Using PET-OMAD-S in UPET, we calculated the density and volume per atom of 10 crystals that contain silver, and the results are listed below. Mean atomic mass needs no calculation of the crystal. It is fixed by the formula.

```
crystal       structure  mean atomic mass (u)  density (g/cm³)  volume per atom (Å³)
AgRu          CsCl type                104.47           11.672                14.863
CuAgPdSn            R3m                 99.14           10.351                15.904
Nb3Ag              P2/m                 96.65            9.278                17.297
InAg               P4mm                111.34            9.211                20.074
MgCd3Ag4          Im-3m                 99.13            9.152                17.985
Na2Co4CuAgO8        P-1                 36.32            6.300                 9.573
Sc4Cu3Ag          Im-3m                 59.79            5.742                17.290
CsAgO            I4/mmm                 85.59            5.442                26.118
KAgTe            P4/nmm                 91.52            5.198                29.235
NaAgB2H8           P3m1                 13.38            1.981                11.216
```

The highest density in the table belongs to AgRu (11.672 g/cm³). The lowest density belongs to NaAgB2H8 (1.981 g/cm³). A higher mean atomic mass mostly comes with a higher density in this table, though not in every case. Counterexample: KAgTe, mean atomic mass 91.52 u, density 5.198 g/cm³, against Na2Co4CuAgO8, mean atomic mass 36.32 u, density 6.300 g/cm³. The mean atomic mass is higher for KAgTe, the density lower. KAgTe has the heavier atoms, yet it is less dense than Na2Co4CuAgO8. Its atoms take up more room, 29.235 Å³ per atom compared with 9.573 Å³, and that fully accounts for the result, because density is mean atomic mass over volume per atom.